For this exercise I calculated the maximum atomic spin moment and density of states near the Fermi level of 15 crystals of three elements with LDA, running FLEUR MaX-R8.1, and collected the results in the table below. Before these calculations, I relaxed the crystal structures with a different method, PBEsol. Unlike the other columns, the mean atomic mass needs no calculation beyond the formula.

```
crystal             mean atomic mass (u)  max. spin moment of an atom (μB)  DOS within 0.2 eV of the Fermi level (states/eV per atom)
AlFeCo2 (Heusler)                   50.2                              2.63                                                      0.375
MnCu2Sb (Heusler)                   75.9                              3.42                                                      0.536
MnAlPb (P4/nmm)                     96.4                              2.02                                                      0.684
Ta2MnFe (P4/mmm)                   118.2                              0.79                                                      0.713
NbVSe4 (Cmmm)                       76.6                              0.00                                                      0.756
VAlN2 (P-4m2)                       26.5                              0.89                                                      0.771
Fe4CoPd5 (P4/mmm)                   81.4                              2.80                                                      0.829
MnGa2Si (Heusler)                   55.6                              2.89                                                      0.974
GaFe6Ge2 (P-62m)                    61.1                              1.88                                                      0.998
Zn2Cr3Au (P-3m1)                    80.6                              2.92                                                      1.145
CoNiPd (P3m1)                       74.7                              1.78                                                      1.226
Fe5Co2Ni3 (P4/mmm)                  57.3                              2.44                                                      1.271
FeCo6Pt (P4/mmm)                    75.6                              2.39                                                      1.378
MnFe2Co (P2/m)                      56.4                              2.03                                                      1.558
NiPd2Pt (Pmm2)                     116.7                              0.66                                                      1.865
```

The maximum atomic spin moment ranges from 0.00 μB for NbVSe4 up to 3.42 μB for MnCu2Sb. Maximum atomic spin moment does not follow mean atomic mass here in any way I can make out. Compare NbVSe4 and FeCo6Pt: almost equal in mean atomic mass, at 76.6 u and 75.6 u, yet far apart in maximum atomic spin moment, at 0.00 μB and 2.39 μB.